Gap between filled and empty levels and maximum atomic spin moment of point defects in crystals that contain magnesium

Calculations with vdW-DF-C09 in SIESTA 5.4.2 give the gap between filled and empty levels and maximum atomic spin moment of 8 point defects in crystals that contain magnesium, collected in the table below. The atoms sit where a prior relaxation with r2SCAN placed them.

| crystal | crystal structure | defect | gap between filled and empty levels (eV) | max. spin moment of an atom (μB) |
|---|---|---|---|---|
| MgSe | wurtzite | Bi-doped, cell of 72 atoms | 0.00 | 0.55 |
| MgZnO2 | R3m | Mg vacancy, cell of 27 atoms | 0.00 | 0.37 |
| MgCr2S4 | spinel | 12.5% Pd | 0.00 | 2.89 |
| Mg3Zn2CdO6 | P31m | Cu-doped, cell of 36 atoms | 0.00 | 0.57 |
| CaMgC2O6 | R-3 | B-doped, cell of 40 atoms | 0.15 | 0.28 |
| MgVO2 | C2/m | Sr-doped, cell of 32 atoms | 0.16 | 2.26 |
| Na2MgC2O6 | R-3 | Hg-doped, cell of 44 atoms | 0.23 | 0.44 |
| Mg2ZnO3 | P-3m1 | Cu-doped, cell of 36 atoms | 0.35 | 0.56 |

No clear pattern links gap between filled and empty levels and maximum atomic spin moment among these crystals.